Densities of states near the Fermi level in a set of crystals of space group Cmcm

This table gathers calculated densities of states near the Fermi level for 9 crystals of space group Cmcm. The calculations were done in FLEUR MaX-R8.1 with LDA. The calculations start from structures that had already been relaxed with r2SCAN. The mean atomic mass simply follows from each formula and does not come from the calculations.

| crystal | mean atomic mass (u) | DOS within 0.2 eV of the Fermi level (states/eV per atom) |
|---|---|---|
| TiSi2 | 34.7 | 0.27 |
| TiAl | 37.4 | 0.79 |
| ZrAl | 59.1 | 0.73 |
| TiGe | 60.2 | 0.52 |
| YGe | 80.8 | 0.52 |
| HfGe | 125.6 | 0.34 |
| TaGe | 126.8 | 0.63 |
| LaAu | 167.9 | 0.76 |
| BaBi2 | 185.1 | 0.37 |

TiAl has the highest density of states near the Fermi level here, 0.79 states/eV per atom, while TiSi2 has the lowest density of states near the Fermi level, 0.27 states/eV per atom. In this table the density of states near the Fermi level and the mean atomic mass are not related in any clear way.